## Work function and density of states near the Fermi level of films with (11-20) faces

The table below lists the work function and density of states near the Fermi level of 11 films with (11-20) faces, all calculated with r2SCAN+rVV10 in VASP 6.6.1. Before these calculations, the structures were relaxed with r2SCAN.

| crystal | crystal structure | film | work function (eV) | DOS within 0.2 eV of the Fermi level (states/eV per atom) |
|---|---|---|---|---|
| NbVCO(11-20) | R3m | 9.1 Å | 3.784 | 0.6 |
| AgAu(11-20) | WC type | 5.7 Å | 4.590 | 0.3 |
| PtRu(11-20) | WC type | 8.2 Å | 5.065 | 1.4 |
| MoP(11-20) | WC type | 6.4 Å | 4.667 | 0.7 |
| HfB2(11-20) | P6/mmm | 9.4 Å | 4.382 | 0.4 |
| ZrB2(11-20) | P6/mmm | 7.9 Å | 4.044 | 0.4 |
| HfBe2(11-20) | P6/mmm | 5.7 Å | 4.440 | 0.8 |
| LiMoC2(11-20) | R-3m | 9.2 Å | 4.649 | 0.4 |
| CuIr(11-20) | R-3m | 8.0 Å | 4.678 | 1.1 |
| NbAlN2(11-20) | R-3m | 8.7 Å | 3.423 | 0.2 |
| FePdTe2(11-20) | P-3m1 | 8.0 Å | 4.893 | 0.7 |

In this set, the density of states near the Fermi level was highest for PtRu(11-20), with 1.4 states/eV per atom, and lowest for NbAlN2(11-20), with 0.2 states/eV per atom. Crystals with a higher density of states near the Fermi level mostly had a larger work function as well. NbVCO(11-20) did not follow this tendency. Its density of states near the Fermi level was higher than that of AgAu(11-20) (0.6 states/eV per atom against 0.3 states/eV per atom), yet its work function was smaller, at 3.784 eV against 4.590 eV. HfBe2(11-20) and LiMoC2(11-20) were a further exception: HfBe2(11-20) had the higher density of states near the Fermi level of the two (0.8 states/eV per atom against 0.4 states/eV per atom), yet its work function was smaller than that of LiMoC2(11-20) (4.440 eV against 4.649 eV).